# A survey of volume per atom and formation energy in crystals of space group P4/mmm

For 12 crystals of space group P4/mmm we collect here the volume per atom and formation energy, obtained from calculations with PBE in SIESTA 5.4.2.

| crystal | volume per atom (Å³) | formation energy (eV/atom) |
|---|---|---|
| CaMgH4 | 11.00 | -0.37 |
| Sr2SnPbO6 | 15.13 | -1.93 |
| NiRuGe2 | 13.78 | -0.06 |
| Cs2CdPbBr6 | 39.18 | -1.52 |
| Ni2CuSn | 13.73 | 0.00 |
| RbCd4As3 | 27.84 | -0.26 |
| K2TlAuI6 | 44.41 | -0.90 |
| Mg2HfSnO6 | 13.47 | -2.04 |
| BaPdO2 | 16.49 | -1.65 |
| Sr2SO | 23.34 | -2.38 |
| VWSi4 | 13.34 | -0.39 |
| MgCuPb2O4 | 16.86 | -0.96 |

Of the crystals in the table, Ni2CuSn has the highest formation energy, at 0.00 eV/atom, and Sr2SO the lowest, at -2.38 eV/atom. No clear connection between the volume per atom and the formation energy emerges from these data. Although Mg2HfSnO6 and VWSi4 share nearly the same volume per atom (13.47 Å³ versus 13.34 Å³), they differ clearly in formation energy, at -2.04 eV/atom and -0.39 eV/atom.